Below are the density and mean nearest-neighbour distance of 10 crystals that contain arsenic. We calculated them with PBEsol, using VASP 6.6.1. Bear in mind that the mean atomic mass is not a computed value. The formula fixes it.

```
crystal    structure  mean atomic mass (u)  density (g/cm³)  mean nearest-neighbour distance (Å)
Mg3As2      P4_2/nmc                    45             3.12                               2.6028
LiMg4As3       P-6m2                    41             3.21                               2.6494
GaAl3As4        P3m1                    56             4.09                               2.4557
LaAs        P6_3/mmc                   107             5.10                               2.9719
Ga3BAs4          R3m                    65             5.29                               2.3042
In4SbAs2P       Amm2                    95             5.44                               2.6171
In2BiAs        I-42d                   128             6.52                               2.7157
InAs            Immm                    95             6.96                               2.8268
FeAs       NiAs type                    65             8.04                               2.3996
SrPtAs      P6_3/mmc                   119             8.52                               2.7374
```

Crystals with a higher density tend to have a higher mean atomic mass as well. The rule is not strict. FeAs and LaAs break the pattern. With 8.04 g/cm³ against 5.10 g/cm³, FeAs has the higher density. Its mean atomic mass of 65 u is lower than the 107 u of LaAs. The atoms of LaAs are heavier than those of FeAs. Even so, LaAs is less dense. Its volume per atom is 34.836 Å³, compared with 13.503 Å³. Since density is mean atomic mass over volume per atom, the larger volume explains it fully.